**Results for films with (11-20) faces: mean nearest-neighbour distance and surface energy**

Values of mean nearest-neighbour distance and surface energy for 12 films with (11-20) faces are given below. They were calculated with UPET 0.3.1 at the PET-MAD-S 1.6 level.

<table>
<tr><th>crystal</th><th>crystal structure</th><th>film</th><th>mean nearest-neighbour distance (Å)</th><th>surface energy (J/m²)</th></tr>
<tr><td>AlInAs2(11-20)</td><td>P3m1</td><td>12.4 Å</td><td>2.487</td><td>0.58</td></tr>
<tr><td>PtSb2(11-20)</td><td>P-3m1</td><td>5.9 Å</td><td>2.639</td><td>0.92</td></tr>
<tr><td>AgAu(11-20)</td><td>R-3m</td><td>4.3 Å</td><td>2.831</td><td>1.10</td></tr>
<tr><td>Si6GeC(11-20)</td><td>P3m1</td><td>5.5 Å</td><td>2.164</td><td>1.02</td></tr>
<tr><td>CdZnS2(11-20)</td><td>P3m1</td><td>8.0 Å</td><td>2.336</td><td>0.38</td></tr>
<tr><td>TaNbC(11-20)</td><td>P3m1</td><td>4.7 Å</td><td>2.101</td><td>3.50</td></tr>
<tr><td>ZrTi3N4(11-20)</td><td>R-3m</td><td>4.6 Å</td><td>2.082</td><td>3.08</td></tr>
<tr><td>AgAuI2(11-20)</td><td>R3m</td><td>4.6 Å</td><td>2.689</td><td>0.06</td></tr>
<tr><td>VMoN2(11-20)</td><td>P-6m2</td><td>8.5 Å</td><td>2.037</td><td>2.87</td></tr>
<tr><td>CaCuP(11-20)</td><td>P6_3/mmc</td><td>6.0 Å</td><td>2.447</td><td>1.31</td></tr>
<tr><td>In3Sb2P(11-20)</td><td>P3m1</td><td>9.1 Å</td><td>2.675</td><td>0.45</td></tr>
<tr><td>CoPdO2(11-20)</td><td>R-3m</td><td>7.2 Å</td><td>1.883</td><td>1.95</td></tr>
</table>

Where the mean nearest-neighbour distance is larger, the surface energy is mostly lower. Compare AgAu(11-20) with CdZnS2(11-20). The mean nearest-neighbour distance is 2.831 Å for AgAu(11-20) and 2.336 Å for CdZnS2(11-20). The surface energy is 1.10 J/m² for AgAu(11-20) and 0.38 J/m² for CdZnS2(11-20), so AgAu(11-20) has the higher surface energy despite its larger mean nearest-neighbour distance. TaNbC(11-20) and AgAuI2(11-20) mark the two ends of the surface energy range. The value is 3.50 J/m² for TaNbC(11-20) and 0.06 J/m² for AgAuI2(11-20).